**Crystals that contain chromium compared by density and density of states near the Fermi level**

Here are 12 crystals that contain chromium, each with its density and density of states near the Fermi level. None of these numbers is measured. They come from PBEsol calculations that I ran in GPAW.

```json
[
  {"crystal": "CrCoGe (P6_3/mmc)", "density (g/cm³)": 8.5, "DOS within 0.2 eV of the Fermi level (states/eV per atom)": 1.031},
  {"crystal": "TaCr2 (cubic Laves)", "density (g/cm³)": 11.7, "DOS within 0.2 eV of the Fermi level (states/eV per atom)": 0.962},
  {"crystal": "MnCr3GaSn (P4mm)", "density (g/cm³)": 8.6, "DOS within 0.2 eV of the Fermi level (states/eV per atom)": 0.851},
  {"crystal": "CrB (Pnma)", "density (g/cm³)": 6.4, "DOS within 0.2 eV of the Fermi level (states/eV per atom)": 0.829},
  {"crystal": "Cr3Mo3Sn2 (R32)", "density (g/cm³)": 9.6, "DOS within 0.2 eV of the Fermi level (states/eV per atom)": 0.818},
  {"crystal": "MnCr4FeB4 (P4/m)", "density (g/cm³)": 7.0, "DOS within 0.2 eV of the Fermi level (states/eV per atom)": 0.773},
  {"crystal": "Cr3FeSi4 (R3)", "density (g/cm³)": 5.8, "DOS within 0.2 eV of the Fermi level (states/eV per atom)": 0.752},
  {"crystal": "CrFeTeSe (P3m1)", "density (g/cm³)": 7.7, "DOS within 0.2 eV of the Fermi level (states/eV per atom)": 0.515},
  {"crystal": "HfCr2N3 (I4/mmm)", "density (g/cm³)": 9.1, "DOS within 0.2 eV of the Fermi level (states/eV per atom)": 0.454},
  {"crystal": "BaCrTeS (Pmm2)", "density (g/cm³)": 5.2, "DOS within 0.2 eV of the Fermi level (states/eV per atom)": 0.301},
  {"crystal": "NbCrP8 (C2)", "density (g/cm³)": 4.1, "DOS within 0.2 eV of the Fermi level (states/eV per atom)": 0.274},
  {"crystal": "MnCrB8 (C2/m)", "density (g/cm³)": 4.4, "DOS within 0.2 eV of the Fermi level (states/eV per atom)": 0.190}
]
```

If I sort the table by density of states near the Fermi level, CrCoGe comes out on top at 1.031 states/eV per atom and MnCrB8 at the bottom at 0.190 states/eV per atom. The density and the density of states near the Fermi level largely move in step: the higher the one, the higher the other, as a rule. The rule does not hold for HfCr2N3 compared with CrB. Its density is higher (9.1 g/cm³ versus 6.4 g/cm³), but its density of states near the Fermi level is lower (0.454 states/eV per atom versus 0.829 states/eV per atom).